The table lists the lattice parameter a and elastic constant C44 of 6 crystals of space group P-43m that contain sulfur, as calculated with SevenNet-0 in SevenNet.

```
crystal	a (Å)	C44 (GPa)
Hg4Se3S	6.21	9.94
Mg4Se3S	5.93	25.57
ZnCd3S4	5.82	25.73
Zn4Se3S	5.67	33.45
Zn3CdS4	5.57	35.69
BeCu3S4	5.14	28.78
```

- Among the crystals listed, Hg4Se3S has the largest lattice parameter a, at 6.21 Å, and BeCu3S4 the smallest, at 5.14 Å.
- The lattice parameter a is mostly smaller where the elastic constant C44 is higher.
- This tendency is not followed by Zn4Se3S and BeCu3S4. Although Zn4Se3S has the higher elastic constant C44 (33.45 GPa against 28.78 GPa), its lattice parameter a is larger (5.67 Å against 5.14 Å).
- The 3 crystals that contain selenium have a mean lattice parameter a of 5.94 Å, the others one of 5.51 Å.